Computed Debye temperature and longitudinal speed of sound of crystals of space group P2/m that contain oxygen

Using MACE with MACE-MPA-0+D3(BJ), I obtained Debye temperature and longitudinal speed of sound for 18 crystals of space group P2/m that contain oxygen. These are listed in the table.

```
crystal,elastic Debye temperature (K),longitudinal speed of sound (km/s)
TiSi3O8,1067.58,11.09
Si3GeO8,1027.39,10.57
ZrSi3O8,938.01,10.26
Si3SnO8,904.45,9.74
HfSi2GeO8,772.02,8.50
Mg4TiSnO8,684.57,7.92
Mg4GeSnO8,660.63,7.53
Mg4ZrSnO8,616.51,7.43
BaSrP4O12,615.00,7.42
SrCaLi8B4O12,549.60,6.96
HfGeSn2O8,532.73,6.67
Al2GaInCu4O8,466.26,6.32
BaSrAs4O12,465.28,6.09
ScInCu2O4,363.56,5.73
GaInCu2O4,388.10,5.61
LiCu7O4,187.96,4.78
BaSrBi4O12,260.80,3.87
TlCu7O4,177.13,3.53
```

Of all the crystals, TiSi3O8 has the highest longitudinal speed of sound, at 11.09 km/s, and TlCu7O4 has the lowest, at 3.53 km/s. On the whole, a higher longitudinal speed of sound goes with a higher Debye temperature in this table. An exception is ScInCu2O4: its longitudinal speed of sound (5.73 km/s) is higher than that of GaInCu2O4 (5.61 km/s), yet its Debye temperature (363.56 K) is lower than that of GaInCu2O4 (388.10 K).